The following 6 crystals of four elements were calculated with PET-OMAD-S. The program was UPET. The table shows their formation energy and elastic constant C12.

<table>
<tr><th>crystal</th><th>structure</th><th>formation energy (eV/atom)</th><th>C12 (GPa)</th></tr>
<tr><td>TiTa2NbC4</td><td>I-4m2</td><td>-0.7823</td><td>121.4</td></tr>
<tr><td>Li2NbSbSe6</td><td>R-3</td><td>-0.5145</td><td>18.7</td></tr>
<tr><td>Li4Al2CdPd</td><td>R3m</td><td>-0.3676</td><td>35.6</td></tr>
<tr><td>BeCdSi2As4</td><td>I-4</td><td>-0.1198</td><td>52.6</td></tr>
<tr><td>GaSbAsP</td><td>R3m</td><td>0.0486</td><td>29.6</td></tr>
<tr><td>CdGeSbP</td><td>R3m</td><td>0.1933</td><td>71.5</td></tr>
</table>

The elastic constant C12 reaches its maximum for TiTa2NbC4 and its minimum for Li2NbSbSe6. The two values are 121.4 GPa and 18.7 GPa. No clear connection between the elastic constant C12 and the formation energy can be seen here.